Below are 16 crystals of two elements with their product of resistivity and mean free path, Drude plasma energy and volume per atom. All values were calculated with PBE using VASP 6.6.1.

```
crystal  structure  resistivity × mean free path (×10⁻¹⁶ Ω m²)  Drude plasma energy (eV)  volume per atom (Å³)
CrB2        P6/mmm                                        6.28                     5.552                 7.667
NbC        WC type                                        7.13                     5.347                11.623
AlFe     CsCl type                                        6.18                     5.679                11.867
CoTc3         Imm2                                        6.09                     5.932                13.421
AlCu     CsCl type                                        8.46                     7.692                13.425
CuPt          R-3m                                        8.24                     6.762                14.008
Al2Cu         Immm                                        6.69                     9.724                14.725
NbMo3         Cmmm                                        7.93                     7.253                16.310
NbW4        I4/mmm                                       12.33                     5.939                16.482
AgPt        P4/mmm                                        8.76                     6.659                16.544
Al2Ru         Pmmn                                       11.09                     5.765                16.775
VAu4          I4/m                                       15.70                     3.584                17.174
In3Pt2       P-3m1                                       18.52                     5.101                20.786
HfCd        P4/nmm                                       15.52                     4.535                21.814
SrSi          Cmcm                                       35.89                     2.505                27.768
CdBi2       P6/mmm                                        9.38                     7.713                30.649
```

On the whole, sorting by volume per atom also sorts by product of resistivity and mean free path, with some departures. The tendency fails for CdBi2 and VAu4. Although CdBi2 has the larger volume per atom (30.649 Å³ against 17.174 Å³), its product of resistivity and mean free path is smaller (9.38 ×10⁻¹⁶ Ω m² against 15.70 ×10⁻¹⁶ Ω m²). Likewise, CoTc3 and CrB2 do not follow the trend. Of the two, CoTc3 has the larger volume per atom (13.421 Å³ against 7.667 Å³), while its product of resistivity and mean free path, 6.09 ×10⁻¹⁶ Ω m², is smaller than the 6.28 ×10⁻¹⁶ Ω m² of CrB2. The largest volume per atom in the table belongs to CdBi2 (30.649 Å³), the smallest to CrB2 (7.667 Å³).